### Crystals of four elements, formation energy, volume per atom and maximum zone-centre phonon frequency without LO shift

This entry lists 9 crystals of four elements together with their formation energy, volume per atom and maximum zone-centre phonon frequency without LO shift, which I obtained from SevenNet-l3i5+D3(BJ) calculations in SevenNet.

| crystal | formation energy (eV/atom) | volume per atom (Å³) | max. phonon at Γ, no LO shift (cm⁻¹) |
|---|---|---|---|
| Ba7CaSn8O24 (Pm-3m) | -2.30 | 14.266 | 740.1 |
| NaLaSn2O6 (I-42m) | -2.20 | 13.065 | 741.8 |
| MgZnH4O4 (C2/m) | -1.48 | 8.035 | 3720.4 |
| HfTi2Pb3O9 (Cmmm) | -2.43 | 12.945 | 790.2 |
| BaCdSO (R3m) | -1.57 | 21.323 | 312.4 |
| Mg2SiCO6 (R32) | -2.30 | 10.060 | 1311.4 |
| SrTi2PbO6 (P4mm) | -2.80 | 12.318 | 758.2 |
| MgZn3HgS5 (R3m) | -0.84 | 21.263 | 381.2 |
| LaScNb2O8 (I-4) | -3.03 | 12.632 | 767.5 |

MgZnH4O4 has the highest maximum zone-centre phonon frequency without LO shift in the table, 3720.4 cm⁻¹, and BaCdSO the lowest, 312.4 cm⁻¹. I see the maximum zone-centre phonon frequency without LO shift and the volume per atom moving in opposite directions in most cases: a crystal with a higher maximum zone-centre phonon frequency without LO shift usually has a smaller volume per atom. HfTi2Pb3O9 does not fit this: its maximum zone-centre phonon frequency without LO shift is higher than that of SrTi2PbO6 (790.2 cm⁻¹ against 758.2 cm⁻¹), yet its volume per atom is larger (12.945 Å³ against 12.318 Å³). Averaged over the 3 crystals that contain magnesium, the maximum zone-centre phonon frequency without LO shift is 1804.3 cm⁻¹. For the rest it is 685.0 cm⁻¹.